## Data set of films that contain zinc with ionisation energy, minimum direct gap and electron affinity

Each row holds one of 16 films that contain zinc, together with its ionisation energy, minimum direct gap and electron affinity. The values come from PBE+D3(BJ) calculations run in GPAW 26.7.0. The geometries come from an earlier relaxation with PBEsol.

```
crystal	crystal structure	film	ionisation energy (eV)	minimum direct gap (eV)	electron affinity (eV)
Mg4ZnO5(100)	–	13 Å, Mg at the surface	4.27	0.222	4.05
ZnTe(10-10)	P6_422	13.5 Å	4.87	0.855	4.06
ZnO(10-10)	wurtzite	11.2 Å	5.78	0.913	4.86
ZnHgSe2(11-20)	P3m1	8.3 Å	5.62	1.311	4.31
Zn3TeSe2(110)	–	12 Å, Te at the surface	5.04	1.442	3.59
ZnSe(110)	–	12 Å, Se at the surface	5.65	1.787	3.86
ZnCdSeS(11-20)	R3m	8.0 Å	5.84	1.855	3.99
Zn2TeSe(10-10)	–	7 Å, Se at the surface	5.66	1.893	3.77
Zn3Se2S(100)	Cmc2_1	17.6 Å	5.80	2.010	3.79
MgZn2Te3(11-20)	P3m1	8.7 Å	5.39	2.066	3.33
Mg3ZnS4(11-20)	P-6m2	10.6 Å	5.76	2.195	3.56
ZnS(10-10)	wurtzite	13.1 Å	5.95	2.316	3.64
MgZn2CdS4(11-20)	P3m1	5.9 Å	6.13	2.598	3.54
ZnSiN2(010)	Pna2_1	9.4 Å	6.06	2.731	3.52
ZnBeO2(110)	I-42d	9.0 Å	6.32	2.897	3.54
MgZnSe2(11-20)	R3m	4.1 Å	6.10	2.974	3.13
```

As a tendency, electron affinity drops as minimum direct gap grows. Entries with a larger minimum direct gap generally show a smaller electron affinity. Against this tendency, Zn3Se2S(100) has a larger minimum direct gap than Zn3TeSe2(110) (2.010 eV against 1.442 eV) but a larger electron affinity (3.79 eV against 3.59 eV).